**Maximum atomic spin moment and maximum gap near the Fermi level calculated for point defects in crystals that contain germanium**

Below are the calculated maximum atomic spin moment and maximum gap near the Fermi level of 10 point defects in crystals that contain germanium. All values come from r2SCAN calculations in the unnamed plane-wave code. Before these calculations, all structures had been relaxed with PBE.

| crystal | crystal structure | defect | max. spin moment of an atom (μB) | max. gap near the Fermi level (eV) |
|---|---|---|---|---|
| AlGaGeO5 | Pc | Al vacancy (5-fold site), cell of 31 atoms | 0.564 | 2.416 |
| SiGeSnN4 | Pm | V-doped, cell of 28 atoms | 0.706 | 1.202 |
| NaGe2N3 | Cmc2_1 | Si-doped, cell of 36 atoms | 0.230 | 1.298 |
| SiGeSn2O8 | Cmm2 | Bi-doped, cell of 48 atoms | 0.128 | 0.599 |
| GeSnO4 | P2_1/c | Sn vacancy, cell of 35 atoms | 0.668 | 0.840 |
| Ge3N4 | P6_3/m | Ge vacancy, cell of 41 atoms | 0.650 | 0.826 |
| Si3Ge3N8 | Pm | Si vacancy (site 2 of 3), cell of 41 atoms | 0.658 | 2.038 |
| Zn2GeSnO6 | R3 | N-doped, cell of 40 atoms | 0.620 | 1.476 |
| HfGeO4 | Cmmm | Hf vacancy, cell of 47 atoms | 0.606 | 1.780 |
| GeO2 | C2/m | V-doped, cell of 36 atoms | 0.704 | 1.436 |

The maximum atomic spin moment does not follow the maximum gap near the Fermi level in any clear way here. The Al vacancy in AlGaGeO5 shows the largest maximum gap near the Fermi level in the table, 2.416 eV, while Bi-doped SiGeSn2O8 shows the smallest, 0.599 eV. A mean maximum gap near the Fermi level of 1.029 eV is found for the 4 crystals that contain tin, against 1.632 eV for the remaining ones.